This table holds calculated band gap on the k-point mesh and maximum atomic spin moment for 9 crystals that contain silver. The method was r2SCAN, and the program VASP. The structures used were those relaxed previously with PBE+U, a separate method. A gap below 0.1 eV counts as zero. The mean atomic mass requires no calculation of the kind described here. It is fixed by the formula.

```
crystal     structure  mean atomic mass (u)  gap on the k-point mesh (eV)  max. spin moment of an atom (μB)
Mn2Ag4O5         Fddd                  56.5                          0.00                               3.6
MnAg3As2O8       C2/c                  46.9                          0.73                               3.8
CrAg2OF4       Cmc2_1                  45.0                          0.00                               2.4
MnFe3Ag3O8       R-3m                  44.9                          0.65                               4.1
Cr2AgReO8         I-4                  43.8                          0.14                               3.7
LiFe2AgO4        Imma                  36.3                          0.00                               4.0
K2FeAgF6       I4/mmm                  35.6                          1.33                               4.2
MgVAgO4          Pnma                  35.3                          2.42                               0.0
K2CrAgF6        Fm-3m                  35.2                          2.85                               2.9
```

The maximum atomic spin moment does not follow the mean atomic mass in any evident way here. Although CrAg2OF4 and MnFe3Ag3O8 are close in mean atomic mass, at 45.0 u and 44.9 u, their maximum atomic spin moment is 2.4 μB and 4.1 μB respectively. The largest maximum atomic spin moment in the table is that of K2FeAgF6, at 4.2 μB, and the smallest is that of MgVAgO4, at 0.0 μB. Of the crystals listed, 3 contain iron. Their mean maximum atomic spin moment is 4.1 μB, while that of the others is 2.7 μB.